UPET calculations with PET-OMAD-S gave the density and volume per atom of the 9 crystals of space group I4mm tabulated below. Mean atomic masses follow from the formulas, not from the calculations.

| crystal | mean atomic mass (u) | density (g/cm³) | volume per atom (Å³) |
|---|---|---|---|
| ZrSnPb2O6 | 72.03 | 8.53 | 14.016 |
| Cs2GeI5Br | 116.98 | 4.97 | 39.071 |
| ScAlInN3 | 38.13 | 5.84 | 10.847 |
| BaSrTi2O6 | 41.67 | 5.65 | 12.256 |
| Ti2NbC2N | 37.78 | 6.20 | 10.120 |
| ReMo2TeO12 | 43.61 | 4.98 | 14.538 |
| ZrWO5 | 50.72 | 4.33 | 19.468 |
| Sc3AlInN5 | 34.67 | 5.24 | 10.984 |
| ScAlGaN3 | 30.61 | 5.22 | 9.748 |

Of these crystals, Cs2GeI5Br has the largest volume per atom, at 39.071 Å³, and ScAlGaN3 the smallest volume per atom, at 9.748 Å³. Mean atomic mass and volume per atom tend to rise together: a higher mean atomic mass mostly means a larger volume per atom.

The tendency fails for ZrSnPb2O6 compared with ReMo2TeO12: mean atomic mass 72.03 u against 43.61 u, yet volume per atom 14.016 Å³ against 14.538 Å³, so its volume per atom is smaller despite its higher mean atomic mass. Mean volume per atom: 10.425 Å³ for the 4 crystals that contain nitrogen, 19.870 Å³ for the rest.